The table lists the distance to the site's neighbours, change in volume per atom and maximum gap near the Fermi level of 8 point defects in crystals that contain tin. All values were calculated with PBE in CP2K.

| crystal | crystal structure | defect | mean distance to neighbours (Å) | change in volume (%) | max. gap near the Fermi level (eV) |
|---|---|---|---|---|---|
| SiGe2Sn | P3m1 | 5.56% P | 2.5477 | -0.051 | 0.2 |
| SnS2 | Fd-3m | Bi-doped, cell of 24 atoms | 2.7731 | 1.904 | 0.3 |
| Ba3Hf2SnO9 | P4/mmm | 11.1% N | 2.1539 | 1.294 | 1.4 |
| HfGeSn2O8 | Cmm2 | Bi-doped, cell of 24 atoms | 2.2371 | 3.303 | 0.7 |
| GeSnTeS | R3m | 14.3% P | 2.8164 | -0.596 | 0.4 |
| SnO2 | Pa-3 | In-doped, cell of 24 atoms | 2.2043 | 1.210 | 0.5 |
| SnPb2O4 | P4_2/mbc | Ta-doped, cell of 28 atoms | 2.0135 | 0.657 | 1.5 |
| Zn2Sn2AsP3 | C2 | 8.33% S, −1% biaxial strain in the (010) plane | 2.5383 | 0.912 | 0.3 |

The distance to the site's neighbours and the maximum gap near the Fermi level tend to move in opposite directions. A larger distance to the site's neighbours mostly goes with a smaller maximum gap near the Fermi level. GeSnTeS with 14.3% P is an exception. Its distance to the site's neighbours is larger than that of SiGe2Sn with 5.56% P (2.8164 Å against 2.5477 Å). But its maximum gap near the Fermi level is larger: 0.4 eV against 0.2 eV.